### Crystals of three elements: volume per atom and density of states near the Fermi level

We report the volume per atom and density of states near the Fermi level of 9 crystals of three elements, calculated at the PBEsol level with the unnamed plane-wave code.

```
crystal          structure  volume per atom (Å³)  DOS within 0.2 eV of the Fermi level (states/eV per atom)
MoSiO5                Amm2                  11.2                                                        0.2
HfMoAs2               Imm2                  17.3                                                        0.2
HfNb3N4              Pm-3m                  10.7                                                        0.5
LuVO3     cubic perovskite                  10.6                                                        0.5
Hf2Cr3N5            I4/mmm                  10.0                                                        0.5
Cr2GaC            P6_3/mmc                  10.7                                                        0.8
ThCo2Ge2            P4/nmm                  16.0                                                        0.9
TiCo6W               P-6m2                  11.1                                                        0.9
BaCo2As2            I4/mmm                  18.7                                                        0.9
```

Within this table, density of states near the Fermi level gives little indication of volume per atom. The 3 crystals that contain cobalt have a mean volume per atom of 15.3 Å³, the others 11.8 Å³. We find the smallest volume per atom for Hf2Cr3N5, 10.0 Å³, and the largest for BaCo2As2, 18.7 Å³.